For 7 films that contain carbon, the minimum direct gap and ionisation energy were calculated with LAK in VASP 6.6.1. The results follow. All structures had been relaxed with r2SCAN before these calculations.

| crystal | crystal structure | film | minimum direct gap (eV) | ionisation energy (eV) |
|---|---|---|---|---|
| BaCSNCl(010) | P2_1/m | 9.3 Å | 4.643 | 6.00 |
| LiC(100) | Immm | 9.1 Å | 3.927 | 6.30 |
| Li2CN2(100) | I4/mmm | 5.5 Å | 3.694 | 5.04 |
| CaCN2(11-20) | R-3m | 7.4 Å | 3.434 | 4.75 |
| CaC2(110) | I4/mmm | 13.5 Å | 2.184 | 5.24 |
| Si2GeC(110) | I-42d | 3.5 Å | 1.325 | 5.10 |
| Cs2PtC2(11-20) | P-3m1 | 5.8 Å | 1.290 | 1.04 |

A higher ionisation energy generally goes with a larger minimum direct gap. CaC2(110) and Li2CN2(100) depart from this. CaC2(110) has the higher ionisation energy (5.24 eV against 5.04 eV), yet its minimum direct gap is smaller (2.184 eV against 3.694 eV). With almost equal ionisation energies, 5.04 eV for Li2CN2(100) and 5.10 eV for Si2GeC(110), the two crystals still differ markedly in minimum direct gap: 3.694 eV against 1.325 eV. Of all entries, LiC(100) has the highest ionisation energy, at 6.30 eV. Cs2PtC2(11-20) has the lowest, at 1.04 eV.